Results for crystals of space group Pm: minimum optical phonon frequency and volume per atom

The table lists the minimum optical phonon frequency and volume per atom of 6 crystals of space group Pm, which we calculate with r2SCAN+D3(BJ) in the unnamed plane-wave code.

```
crystal   min. optical phonon at Γ (cm⁻¹)  volume per atom (Å³)
Ga4Te3Se                               50                 29.04
HfTiTe6                                35                 28.13
HfTiSe6                                37                 22.60
ZrTiS6                                 67                 19.66
HfTiS6                                 77                 19.44
HfTiO6                                141                 10.73
```

HfTiO6 has the highest minimum optical phonon frequency in the table, 141 cm⁻¹, and HfTiTe6 has the lowest minimum optical phonon frequency, 35 cm⁻¹. The minimum optical phonon frequency tends to fall as the volume per atom rises: where the volume per atom is larger, the minimum optical phonon frequency is mostly lower. Ga4Te3Se and HfTiTe6 go against this tendency: Ga4Te3Se has the larger volume per atom (29.04 Å³ against 28.13 Å³), yet its minimum optical phonon frequency is higher, 50 cm⁻¹ against 35 cm⁻¹.